The following table covers 11 crystals of four elements. Their effective electron mass, effective hole mass and band gap are not measured values but results of PBEsol calculations that I carried out with SIESTA. I took the structures from an earlier relaxation with PBE. The mean atomic mass is fixed by the formula of each crystal and is therefore not a calculated result.

```
crystal      structure  electron mass (mₑ)  hole mass (mₑ)  band gap (eV)  mean atomic mass (u)
Si2GeCO8            C2                0.73             2.6           4.40                  22.4
Mg3ZnSi2O8        R-3m                0.33             1.4           3.45                  23.0
Mg8ZnCdO10        R-3m                0.58             1.5           2.22                  26.6
Sc4Ga3BN8           Pm                0.33             2.6           1.99                  32.0
Y3Al3In2N8          Pm                0.21             1.4           0.92                  43.1
Mg2Zn3SeS4         R3m                0.17             0.6           1.80                  45.2
ScAl2BAs4         P3m1                0.15             0.4           0.31                  51.2
Fe2SnPbO6           R3                0.94             1.7           0.46                  53.4
Al2Ga4As3P3         Cm                0.09             0.2           1.01                  54.2
NaSn2BiO6         P4mm                0.25             2.0           0.56                  56.5
Cs2LiSbBr6        Amm2                0.14             1.5           0.42                  87.4
```

The effective electron mass is largest for Fe2SnPbO6 and smallest for Al2Ga4As3P3, with values of 0.94 mₑ and 0.09 mₑ. Where one crystal has a larger effective hole mass than another, its effective electron mass is in most cases larger too.

Sc4Ga3BN8 does not fit this tendency: its effective hole mass is larger than that of Fe2SnPbO6 (2.6 mₑ against 1.7 mₑ), yet its effective electron mass is smaller (0.33 mₑ against 0.94 mₑ). NaSn2BiO6 and Mg8ZnCdO10 form another exception. In my results the effective hole mass of NaSn2BiO6 is 2.0 mₑ and that of Mg8ZnCdO10 is 1.5 mₑ, making it the larger effective hole mass of the two. The effective electron mass of NaSn2BiO6, however, is 0.25 mₑ, which is smaller than the 0.58 mₑ found for Mg8ZnCdO10. Such calculations cannot establish that all of these crystals can be made. Some of them have only been described on paper.